**Density of states near the Fermi level and change in volume per atom across point defects in crystals that contain molybdenum**

The table covers 11 point defects in crystals that contain molybdenum. Each row gives the density of states near the Fermi level and change in volume per atom as calculated with TPSS in VASP.

| crystal | crystal structure | defect | DOS within 0.4 eV of the Fermi level (states/eV per atom) | change in volume (%) |
|---|---|---|---|---|
| TaWMo2P4 | Pmm2 | 25% B | 0.4 | -5.276 |
| WMoSi2Ge2 | P4mm | 25% Ga | 0.2 | -0.051 |
| W5Mo2 | I4/mmm | 10% Nb | 0.5 | 0.376 |
| PtMo3 | Pm-3n | 25% Au | 0.9 | 0.583 |
| W2Mo3N5 | P-6m2 | 25% Hf | 0.5 | 1.419 |
| HfTiMo2Si4 | Pmm2 | 25% Ge | 0.6 | 1.903 |
| MoN | P6_3mc | 12.5% Sn | 0.5 | 3.516 |
| WMoSi3Ge | P4mm | 16.7% In, +0.75% biaxial strain in the (001) plane | 0.3 | 3.651 |
| Ta2AlMoN2 | P4mm | S-doped, cell of 24 atoms | 0.5 | 4.003 |
| W2MoN3 | Amm2 | 16.7% P, +1% biaxial strain in the (001) plane | 0.5 | 5.068 |
| Ta3Mo3N4 | P4mm | 25% P | 0.4 | 10.670 |

Sorting by density of states near the Fermi level does not put the change in volume per atom in any recognizable order. Of these crystals, 5 contain nitrogen. Their mean change in volume per atom is 4.935 %, while the others have a mean of 0.198 %.